Using VASP at the r2SCAN+D3(BJ) level, I obtained the change in volume per atom, distance to the site's neighbours and maximum gap near the Fermi level for 15 point defects in crystals that contain zirconium, as tabulated below.

```
crystal,crystal structure,defect,change in volume (%),mean distance to neighbours (Å),max. gap near the Fermi level (eV)
ZrHf2Se4S2,P3m1,12.5% Cl,-0.190,2.675,0.4
ZrHfS4,C2/m,25% Bi,2.125,2.676,1.1
ZrHf2Se2S4,C2/m,16.7% As,-1.453,2.661,0.6
ZrSnSeS3,P3m1,"N-doped, cell of 24 atoms",-1.797,2.209,0.8
ZrSn3Se8,P-3m1,4.17% I,3.147,3.050,0.4
ZrS2,CdI2 type,"P-doped, cell of 27 atoms",-1.409,2.583,0.8
ZrSnSe3S,P3m1,"Al-doped, cell of 24 atoms",-2.137,2.584,0.7
ZrHf3Se8,P2/m,"S-doped, cell of 24 atoms",-0.632,2.537,0.8
ZrSnS4,P3m1,"Al-doped, cell of 24 atoms",-3.717,2.456,0.9
ZrHf2Se3S3,P3m1,12.5% Nb,-0.867,2.572,0.3
ZrHfSe2S2,P-3m1,"Cl-doped, cell of 24 atoms",-1.154,2.649,0.9
ZrHf4S10,C2/m,5% As,-0.551,2.678,0.8
ZrHfSeS3,P3m1,"Te-doped, cell of 24 atoms",3.308,2.874,0.5
ZrSnSe2S2,P3m1,"Ga-doped, cell of 24 atoms",-1.986,2.568,0.7
Zr2Sn2SeS7,P3m1,"Ga-doped, cell of 36 atoms",-2.769,2.485,0.8
```

Of all entries, Te-doped ZrHfSeS3 has the largest change in volume per atom (3.308 %) and Al-doped ZrSnS4 the smallest (-3.717 %). A larger distance to the site's neighbours mostly goes along with a larger change in volume per atom in this set. An exception: ZrHf2Se2S4 with 16.7% As has a larger distance to the site's neighbours than S-doped ZrHf3Se8 (2.661 Å against 2.537 Å), yet its change in volume per atom of -1.453 % is smaller than the -0.632 % of S-doped ZrHf3Se8. I find another exception in Al-doped ZrSnSe3S and N-doped ZrSnSeS3. With 2.584 Å against 2.209 Å, Al-doped ZrSnSe3S has the larger distance to the site's neighbours, but its change in volume per atom is smaller than that of N-doped ZrSnSeS3, at -2.137 % compared with -1.797 %. I find a similar distance to the site's neighbours for ZrHfS4 with 25% Bi and Cl-doped ZrHfSe2S2, 2.676 Å against 2.649 Å, while the change in volume per atom separates them clearly, 2.125 % against -1.154 %.